For 9 crystals of two elements we calculated the Fermi velocity and Poisson's ratio with vdW-DF-C09 in SIESTA, and the results are gathered in the table below. Unlike the other columns, the mean atomic mass comes straight from the formula rather than from the calculations.

```
crystal,mean Fermi velocity (×10⁵ m/s),Poisson's ratio,mean atomic mass (u)
RhW (WC type),4.9,0.3375,143.4
WMo (CsCl type),6.4,0.2957,139.9
SnSb (rock salt),13.7,0.2917,120.2
LaCu (CsCl type),4.8,0.3913,101.2
VRh3 (Cu3Au type),4.9,0.2479,89.9
Cd2Si (antifluorite),9.6,0.3748,84.3
MoS2 (R-3m),3.8,0.1765,53.4
Ni3Si (Cu3Au type),1.7,0.2930,51.0
Fe3Si (Cu3Au type),2.2,0.3718,48.9
```

Of all the crystals in the table, LaCu has the highest Poisson's ratio at 0.3913, while MoS2 has the lowest at 0.1765. Knowing the mean atomic mass of a crystal here does not tell you much about its Poisson's ratio, since the two are not related in any obvious way.